# Calculated band gaps for crystals of 5 elements

The band gaps of 18 crystals of 5 elements, calculated at the r2SCAN level with VASP 6.6.1, are listed in the table. All calculations were carried out on structures previously relaxed with LDA. Unlike the other quantities, the mean atomic mass is fixed by the chemical formula and requires no calculation.

| crystal | structure | band gap (eV) | mean atomic mass (u) |
|---|---|---|---|
| ZrHf2Si2SnO12 | C2 | 4.49 | 45.28 |
| BaZrSnPbO6 | Pmm2 | 3.86 | 65.05 |
| BaSrTiSnO6 | Pmm2 | 3.51 | 48.75 |
| HfTiSiGeO8 | I-4m2 | 3.38 | 37.92 |
| SrTiSnPbO6 | I-4 | 3.31 | 55.74 |
| SrHfTiPbO6 | I-4 | 2.94 | 61.72 |
| ZrHf3Te2S2O4 | P1 | 2.05 | 84.17 |
| Zr3HfTe2S2O4 | P1 | 1.81 | 69.62 |
| SrCaTi4Sn2O12 | I4/mmm | 1.56 | 37.43 |
| Zn8Cd2Te3Se4S3 | Pm | 1.24 | 77.14 |
| Hf2TaNbCN3 | P4mm | 0.00 | 85.61 |
| AlGaB3P3N2 | Cm | 0.00 | 25.01 |
| HfNbSiGeO8 | I-4m2 | 0.00 | 41.68 |
| TaNbCr2CN3 | P4mm | 0.00 | 53.98 |
| CrGa4Fe2WGe4 | I-42m | 0.00 | 76.41 |
| CoPtRuMoSi8 | P2/m | 0.00 | 56.31 |
| TaNbV2CN3 | P4mm | 0.00 | 53.72 |
| AlGa3AsPN2 | Cm | 0.00 | 46.26 |

A clear connection between mean atomic mass and band gap cannot be established from these data.